**Screening of crystals that contain silver by mean nearest-neighbour distance and density**

This table brings together the mean nearest-neighbour distance and density of 17 crystals that contain silver. The numbers come from calculations with PBEsol in the unnamed code. The mean atomic mass listed for each crystal is fixed by its formula and is not an outcome of the calculations.

\begin{tabular}{lrrrr}
\hline
crystal & structure & mean atomic mass (u) & mean nearest-neighbour distance (Å) & density (g/cm³) \\
\hline
Ag3Sb & Pmm2 & 111.34 & 2.9010 & 9.81 \\
Y3Mg3Ag2Hg & Amm2 & 84.00 & 2.8891 & 6.11 \\
Al3Ag & Pmmm & 47.20 & 2.8116 & 4.80 \\
CaAgAs & P6\_3/mmc & 74.29 & 2.7655 & 5.70 \\
Zr3Cd2Ag3 & Pmm2 & 102.76 & 2.9007 & 8.77 \\
SrAgAs & P6\_3/mmc & 90.14 & 2.8325 & 6.22 \\
AlAg2 & I4/mmm & 80.91 & 2.7141 & 8.40 \\
In3AgAu2Sn6 & Cm & 129.88 & 2.9078 & 9.01 \\
GaFe2AgTe4 & Fmm2 & 99.96 & 2.5859 & 6.01 \\
ZnCuAgSiTe4 & I-4 & 96.91 & 2.5719 & 5.86 \\
Ag2SiSe3 & Cmc2\_1 & 80.12 & 2.3722 & 5.56 \\
TlAgSe2 & I-42d & 117.55 & 2.6187 & 6.87 \\
Al3Ag5 & Cmmm & 77.54 & 2.7121 & 8.05 \\
LiTaNbAgTe6 & Cm & 115.43 & 2.7782 & 7.78 \\
Hf3Ag & Cu3Au type & 160.84 & 3.0440 & 13.39 \\
ScHfAg2 & P4/mmm & 109.80 & 2.9139 & 9.54 \\
Al2AgAuS4 & I-4 & 60.88 & 2.3216 & 4.92 \\
\hline
\end{tabular}

At the top of the range, the density of Hf3Ag is highest, at 13.39 g/cm³. At the bottom sits Al3Ag, with 4.80 g/cm³. As a rule, though not without exceptions, a crystal with a higher mean atomic mass in this table also has a higher density. Not every crystal fits, though. GaFe2AgTe4 has a mean atomic mass of 99.96 u against 77.54 u for Al3Ag5, but its density, at 6.01 g/cm³, is lower than the 8.05 g/cm³ of Al3Ag5. GaFe2AgTe4 is the less dense of the two even though its atoms are heavier. The reason is that they take up more room, with a volume per atom of 27.62 Å³ against 16.00 Å³ for Al3Ag5.